Crystals of space group P6_3mc that contain sulfur: band gap and lattice parameter c

For 11 crystals of space group P6_3mc that contain sulfur, we calculated the band gap and lattice parameter c with vdW-DF-cx, running SIESTA. Here is what came out. The mean atomic mass is given by the formula of each crystal and is not an output of the calculations.

\begin{tabular}{lrrr}
\hline
crystal & band gap (eV) & c (Å) & mean atomic mass (u) \\
\hline
GaInS2 & 1.0 & 15.8261 & 62 \\
TaAgS2 & 0.0 & 15.0515 & 88 \\
CdS & 1.2 & 13.4485 & 72 \\
HgS & 0.0 & 13.4190 & 116 \\
TaCuS2 & 0.0 & 13.4063 & 77 \\
MgS & 3.4 & 13.1314 & 28 \\
WSeS & 0.9 & 12.6827 & 98 \\
ZrSeS & 0.5 & 12.0693 & 67 \\
TiSeS & 0.0 & 11.9104 & 53 \\
SnSeS & 0.4 & 11.7244 & 77 \\
BiSCl & 1.5 & 11.6882 & 92 \\
\hline
\end{tabular}

Put side by side, the band gap and lattice parameter c values show no clear pattern. At the top end of the lattice parameter c column is GaInS2 (15.8261 Å), and at the bottom end is BiSCl (11.6882 Å).